## Films that contain cobalt: mean nearest-neighbour distance, surface energy and work function from calculation

For 7 films that contain cobalt, the mean nearest-neighbour distance, surface energy and work function were calculated with PBEsol in GPAW 26.7.0, and the table gathers the results.

| crystal | crystal structure | film | mean nearest-neighbour distance (Å) | surface energy (J/m²) | work function (eV) |
|---|---|---|---|---|---|
| Al5CoNi(010) | Cm | 5.6 Å | 2.37 | 1.4 | 4.4 |
| CoNi2Si6(001) | Immm | 17.0 Å | 2.30 | 1.6 | 4.8 |
| CoSn(10-10) | P6/mmm | 15.1 Å | 2.55 | 1.7 | 4.4 |
| CoSi2(111) | fluorite | 9.2 Å | 2.29 | 1.8 | 5.2 |
| TiCo(110) | CsCl type | 10.4 Å | 2.47 | 2.0 | 4.2 |
| HfGaCo(10-10) | P-62m | 6.0 Å | 2.48 | 2.5 | 3.9 |
| Co2Cu(10-10) | P-3m1 | 4.3 Å | 2.33 | 2.6 | 4.7 |

At the top stands CoSn(10-10), whose mean nearest-neighbour distance of 2.55 Å is the largest in the table. At the other end lies CoSi2(111), at 2.29 Å. As a rule, though not without exceptions, the mean nearest-neighbour distance is smaller where the work function is larger. One pair that goes against it is CoSn(10-10) and TiCo(110). Although CoSn(10-10) has the larger work function, 4.4 eV compared with 4.2 eV, its mean nearest-neighbour distance of 2.55 Å is larger than the 2.47 Å of TiCo(110).